Table of mean nearest-neighbour distance and surface energy for films with (001) faces that contain aluminium

For this report I calculated the mean nearest-neighbour distance and surface energy of 13 films with (001) faces that contain aluminium with MEAM, using LAMMPS, and the results are collected in the table.

| crystal | crystal structure | film | mean nearest-neighbour distance (Å) | surface energy (J/m²) |
|---|---|---|---|---|
| MgAl4(001) | C2/m | 6.2 Å | 2.6968 | 0.781 |
| Al6Co(001) | C2/m | 12.7 Å | 2.6038 | 0.954 |
| Al3Fe4(001) | I4/mmm | 9.8 Å | 2.4956 | 1.361 |
| AlPd8(001) | I4/mmm | 5.8 Å | 2.6670 | 1.750 |
| Al4Co3(001) | C2/m | 13.5 Å | 2.3675 | 1.495 |
| AlPt(001) | P2_13 | 9.8 Å | 2.4979 | 1.404 |
| Al2Ni(001) | Immm | 16.0 Å | 2.5356 | 1.125 |
| MgAl(001) | Fd-3m | 4.2 Å | 2.8626 | 0.725 |
| AlCo(001) | P2_13 | 11.4 Å | 2.3408 | 1.688 |
| Al4Ni3(001) | C2/m | 6.2 Å | 2.4651 | 1.850 |
| Al2CoNi(001) | P2_1 | 4.6 Å | 2.2936 | 1.444 |
| Al(001) | fcc | 10.0 Å | 2.8600 | 0.848 |
| AlN(001) | rock salt | 6.1 Å | 2.0459 | 1.572 |

When I compared the surface energy with the mean nearest-neighbour distance, a higher surface energy was most of the time linked to a smaller mean nearest-neighbour distance. An example that breaks the pattern is AlPd8(001) compared with Al3Fe4(001). Its surface energy (1.750 J/m²) is higher than that of Al3Fe4(001) (1.361 J/m²), and still its mean nearest-neighbour distance (2.6670 Å) is larger than the 2.4956 Å of Al3Fe4(001). At the top of the range for surface energy is Al4Ni3(001) with 1.850 J/m², and at the bottom is MgAl(001) with 0.725 J/m².